### Distance to the site's neighbours and substitution energy calculated for cadmium-doped crystals

The following table summarizes the distance to the site's neighbours and substitution energy of 19 cadmium-doped crystals, as calculated with the unnamed plane-wave code at the r2SCAN level.

```
crystal      crystal structure                                                             defect  mean distance to neighbours (Å)  substitution energy (eV)
Cu2AgPS4                 I-42m                                         Cd-doped, cell of 32 atoms                            2.527                       1.1
MgSe               zinc blende                                         Cd-doped, cell of 54 atoms                            2.649                       1.4
TiAlCu2                Heusler                                         Cd-doped, cell of 32 atoms                            2.669                       1.0
CaLiSn                   P-6m2                                         Cd-doped, cell of 36 atoms                            2.870                      −0.2
AlGa2In2Sb5                R3m                                         Cd-doped, cell of 40 atoms                            2.783                       0.7
Li2O                      Pnma                                         Cd-doped, cell of 48 atoms                            2.347                       5.0
ScAlIn2N4                 P2/m  Cd-doped, −1% biaxial strain in the (001) plane, cell of 32 atoms                            2.321                       2.0
SnO2                      Pbcn                                         Cd-doped, cell of 24 atoms                            2.169                       5.8
TiZnO3                     R3c                                         Cd-doped, cell of 40 atoms                            2.286                       0.9
BaTiO3                    Amm2                                         Cd-doped, cell of 40 atoms                            2.206                       9.9
Si3N4                     P31c                                         Cd-doped, cell of 28 atoms                            2.090                       8.6
Al3Cu                   P4/mmm                                         Cd-doped, cell of 32 atoms                            2.901                       0.8
AlGa2SbAs2                P3m1                                         Cd-doped, cell of 24 atoms                            2.640                       0.9
ZnGeO3                     R3c                                         Cd-doped, cell of 40 atoms                            2.110                       1.1
InCuTe2                  I-42d                                         Cd-doped, cell of 32 atoms                            2.821                       0.3
MgIn7                    Fm-3m                                         Cd-doped, cell of 32 atoms                            3.318                       0.4
AlPd                     P2_13                                         Cd-doped, cell of 32 atoms                            2.718                       1.6
ZrO2                  P4_2/nmc                                         Cd-doped, cell of 48 atoms                            2.190                      11.6
Ba2In2O5                  Ima2                                         Cd-doped, cell of 36 atoms                            2.284                       2.7
```

Of all entries, Cd-doped MgIn7 shows the largest distance to the site's neighbours (3.318 Å) and Cd-doped Si3N4 the smallest (2.090 Å). Crystals with a larger distance to the site's neighbours tend to have a lower substitution energy. A deviation is observed for Cd-doped Li2O compared with Cd-doped ZnGeO3. Its distance to the site's neighbours is larger (2.347 Å against 2.110 Å), but its substitution energy (5.0 eV) is higher than that of Cd-doped ZnGeO3 (1.1 eV). A further exception is found for Cd-doped AlPd and Cd-doped TiZnO3. Although the distance to the site's neighbours of Cd-doped AlPd is larger (2.718 Å against 2.286 Å), its substitution energy is higher (1.6 eV against 0.9 eV).